Minimum optical phonon frequency and effective electron mass across crystals that contain calcium

This covers 12 crystals that contain calcium. For each one the table gives minimum optical phonon frequency and effective electron mass, calculated with PBEsol in VASP 6.6.1.

| crystal | min. optical phonon at Γ (cm⁻¹) | electron mass (mₑ) |
|---|---|---|
| BaCaTi2O6 (Amm2) | 94.3 | 0.672 |
| Ca2TiPbO6 (Fm-3m) | -238.3 | 0.384 |
| Ca3PN (Pm-3m) | 104.8 | 0.270 |
| K2CaC2O6 (R-3m) | 66.4 | 0.919 |
| Ca3SeS2 (P-6m2) | 105.1 | 0.567 |
| Ca2ZrPbO6 (P4/mmm) | -178.7 | 0.238 |
| CaIn2P2 (P6_3/mmc) | 35.2 | 0.247 |
| KCaZrBiO6 (F-43m) | -194.2 | 0.345 |
| CaMgC4 (Cmmm) | -140.7 | 0.463 |
| CaScGaC2 (P-4m2) | -104.3 | 1.151 |
| CaWO4 (I4_1/amd) | 68.2 | 1.118 |
| CaPbS2 (R-3m) | 76.4 | 0.263 |

Ca3SeS2 has the highest minimum optical phonon frequency, at 105.1 cm⁻¹. Ca2TiPbO6 has the lowest, at -238.3 cm⁻¹. I looked for a relation between minimum optical phonon frequency and effective electron mass. In this table there isn't a clear one. The mean minimum optical phonon frequency is -113.5 cm⁻¹ for the 3 crystals that contain lead. For all others it is 3.9 cm⁻¹. About the phonon table: negative frequencies there are really imaginary frequencies. They show that this form of the structure is not stable.